## Comparing films that contain silver by surface energy and mean nearest-neighbour distance

In this example, LAMMPS and EAM were used to calculate the surface energy and mean nearest-neighbour distance for 10 films that contain silver, and the results are collected in the table below.

```
crystal	crystal structure	film	surface energy (J/m²)	mean nearest-neighbour distance (Å)
Al3Ag(111)	Cu3Au type	18.8 Å	0.95	2.84
Al5Ag(100)	C2/m	7.0 Å	0.98	2.81
Ag2Au3(001)	Immm	7.2 Å	0.90	2.79
AgAu4(001)	Immm	7.4 Å	1.23	2.74
AlAg(11-20)	WC type	4.4 Å	1.18	2.74
AgW2(010)	Fmmm	11.1 Å	1.85	2.73
AgAuPt2(010)	C2/m	7.0 Å	1.73	2.66
Cu6Ag(001)	C2/m	5.7 Å	1.65	2.55
NiCu4Ag(010)	Cm	7.4 Å	1.46	2.53
CoAg(110)	P4/nmm	5.8 Å	1.28	2.52
```

Among these crystals, Al3Ag(111) has the largest mean nearest-neighbour distance (2.84 Å). The smallest value, 2.52 Å, is found for CoAg(110). Next, compare surface energy and mean nearest-neighbour distance. In this table, a higher surface energy usually goes along with a smaller mean nearest-neighbour distance. Looking closely, AgW2(010) and CoAg(110) do not fit the pattern. The surface energy is 1.85 J/m² for AgW2(010) and 1.28 J/m² for CoAg(110), while the mean nearest-neighbour distance is 2.73 Å for AgW2(010) and 2.52 Å for CoAg(110), so the mean nearest-neighbour distance of AgW2(010) is larger.